Table of minimum optical phonon frequency, elastic constant C11, mean nearest-neighbour distance and elastic constant C13 for crystals of four elements

Here I collect 14 crystals of four elements and give their minimum optical phonon frequency, elastic constant C11, mean nearest-neighbour distance and elastic constant C13, each calculated with PET-OMat-S using UPET.

```
crystal,min. optical phonon at Γ (cm⁻¹),C11 (GPa),mean nearest-neighbour distance (Å),C13 (GPa)
Ba2TaSbS6 (R-3),-103.4,83,2.62,41.97
Hg4Te2SeS (P4/mmm),-45.4,76,2.95,36.62
La2TiGaO6 (P4/mmm),-25.9,305,2.12,114.53
Zn4TeSe2S (P3m1),34.7,89,2.47,29.04
Hf4In2CN (P-3m1),45.2,244,2.47,86.96
CdMoSnO6 (P312),51.4,219,2.01,58.72
ScTiInC (P-6m2),56.1,209,2.43,33.17
Sr2AgAuP2 (P-6m2),61.6,132,2.79,30.85
SrAlCdSi2 (P3m1),63.0,71,2.73,37.00
TiRu2BiO6 (R3),93.2,212,2.04,172.73
ZrHfAl4C5 (R3m),97.6,365,2.09,80.15
LaAlFe2O6 (R3),101.3,281,2.01,91.83
TiNb2CN2 (P-3m1),110.6,447,2.17,194.59
Ta2NbCN2 (P-6m2),115.2,558,2.25,163.05
```

On the whole, the elastic constant C11 is lower where the mean nearest-neighbour distance is larger, though not in every case. Ta2NbCN2 and CdMoSnO6 go against this: with 2.25 Å against 2.01 Å, Ta2NbCN2 has the larger mean nearest-neighbour distance, while its elastic constant C11 (558 GPa) is higher than that of CdMoSnO6 (219 GPa). The tendency is likewise broken by TiNb2CN2 and TiRu2BiO6: the mean nearest-neighbour distance is larger for TiNb2CN2 (2.17 Å) than for TiRu2BiO6 (2.04 Å), but the elastic constant C11 is higher for TiNb2CN2 (447 GPa) than for TiRu2BiO6 (212 GPa).

In the table below I list a negative frequency wherever the calculation gave an imaginary one. An imaginary frequency means that the structure is not stable in this form.